This table covers 8 crystals of the Cu3Au type. Its columns hold the mean nearest-neighbour distance, product of resistivity and mean free path and electron–phonon coupling constant, which we obtain from PBEsol calculations in the unnamed plane-wave code.

| crystal | mean nearest-neighbour distance (Å) | resistivity × mean free path (×10⁻¹⁶ Ω m²) | electron–phonon coupling λ |
|---|---|---|---|
| CuAg3 | 2.793 | 8.62 | 0.148 |
| MgPd3 | 2.762 | 7.60 | 0.284 |
| ScPt3 | 2.795 | 10.22 | 0.292 |
| CuPt3 | 2.717 | 6.75 | 0.327 |
| Zr3Al | 3.061 | 14.51 | 0.401 |
| CuW3 | 2.744 | 8.12 | 0.451 |
| YIn3 | 3.228 | 10.77 | 0.473 |
| NiW3 | 2.730 | 6.32 | 0.598 |

NiW3 has the largest electron–phonon coupling constant in the table, 0.598, and CuAg3 has the smallest electron–phonon coupling constant, 0.148. We see no clear link between the product of resistivity and mean free path and the electron–phonon coupling constant here.